### Computed reflectance at 589 nm, onset of strong absorption and median optical transition energy for a set of crystals that contain magnesium

The table below collects the reflectance at 589 nm, onset of strong absorption and median optical transition energy for 6 crystals that contain magnesium. Every value comes from an r2SCAN (shifted to the r2SCANh gap) calculation carried out in VASP.

| crystal | reflectance at 589 nm (%) | onset of absorption above 10 per μm (eV) | median optical transition energy (eV) |
|---|---|---|---|
| MgP4 (P2_1/c) | 29 | 2.882 | 5.41 |
| Mg2AsP7 (P1) | 30 | 2.752 | 5.28 |
| MgAs2P2 (P2_1/c) | 32 | 2.379 | 4.92 |
| MgAs3P (Pc) | 34 | 2.232 | 4.64 |
| MgAs4 (P2_1/c) | 36 | 2.147 | 4.41 |
| MgPbP2 (I-42d) | 41 | 1.973 | 3.85 |

The median optical transition energy is highest for MgP4, with 5.41 eV, and lowest for MgPbP2, with 3.85 eV. Ranking the crystals by median optical transition energy gives exactly the reverse of their order by reflectance at 589 nm, with no exceptions.